### Computed formation energy, band gap and volume per atom of selected crystals that contain barium

Below are the formation energy, band gap and volume per atom of 6 crystals that contain barium. They were calculated, not measured. The method was RPBE, and the program was the unnamed code. The column of mean atomic mass was not calculated. It is derived from each formula. The band gaps here come from RPBE. They are usually smaller than measured band gaps.

| crystal | structure | formation energy (eV/atom) | band gap (eV) | volume per atom (Å³) | mean atomic mass (u) |
|---|---|---|---|---|---|
| BaSrHfTiO6 | F-43m | -3.014 | 2.45 | 13.9 | 54.7 |
| Ba2CoMoO6 | Fm-3m | -2.026 | 0.00 | 13.8 | 52.6 |
| Ba2FeMoO6 | Fm-3m | -2.111 | 0.00 | 13.8 | 52.2 |
| Ba2ZnMoO6 | Fm-3m | -2.156 | 2.27 | 14.1 | 53.2 |
| BaHfTiSnO6 | F-43m | -2.555 | 2.38 | 13.9 | 57.8 |
| BaCaHfTiO6 | F-43m | -2.968 | 2.48 | 13.7 | 50.0 |

Sorted by volume per atom, the table starts with BaCaHfTiO6 at 13.7 Å³. It ends with Ba2ZnMoO6 at 14.1 Å³. The volume per atom and the mean atomic mass tend to rise together. This holds for most, though not necessarily all, entries. An exception appears with Ba2ZnMoO6 and BaHfTiSnO6. With 14.1 Å³, Ba2ZnMoO6 has the larger volume per atom, while BaHfTiSnO6 has 13.9 Å³. The mean atomic mass of Ba2ZnMoO6, 53.2 u, is lower than the 57.8 u of BaHfTiSnO6.